Below are formation energy and effective electron mass of 11 crystals of space group P1. All values were calculated with r2SCAN in VASP 6.6.1.

```
crystal,formation energy (eV/atom),electron mass (mₑ)
GaIn3S6,-0.7455,0.24
Al2GaInSbAs3,-0.4264,0.08
Cs4GeSnI7Cl5,-1.3672,0.48
MgZnCd6Hg2Se10,-0.7222,0.08
Si3GeO8,-2.6797,0.64
NaAg3Ge2S6,-0.4692,0.24
Li8SeS3O16,-1.9766,1.57
Cd5Hg3Te6SeS,-0.4474,0.04
ZnCd8Hg3Se10S2,-0.6299,0.07
AlGa2In3As6,-0.4401,0.04
Mg4Se3S5,-0.9449,0.26
```

On the whole, effective electron mass runs against formation energy: the higher the formation energy, the smaller the effective electron mass, with exceptions. Compare Al2GaInSbAs3 and Cd5Hg3Te6SeS. Al2GaInSbAs3 has a higher formation energy (−0.4264 eV/atom vs −0.4474 eV/atom), but its effective electron mass is larger: 0.08 mₑ vs 0.04 mₑ.